Calculations with PET-MAD-S 1.6 in UPET gave the shear modulus and lattice parameter c of 6 crystals with the wurtzite structure that contain nitrogen, which are listed in the table.

| crystal | shear modulus (GPa) | c (Å) |
|---|---|---|
| VN | 39 | 5.37 |
| InN | 55 | 5.71 |
| WN | 82 | 6.27 |
| GaN | 109 | 5.19 |
| AlN | 126 | 4.98 |
| BN | 376 | 4.21 |

A higher shear modulus tended to go with a smaller lattice parameter c in this table. Not every pair followed it. WN had a higher shear modulus than VN (82 GPa against 39 GPa), but a lattice parameter c of 6.27 Å, which was larger than the 5.37 Å of VN. The shear modulus ranged from 39 GPa for VN to 376 GPa for BN.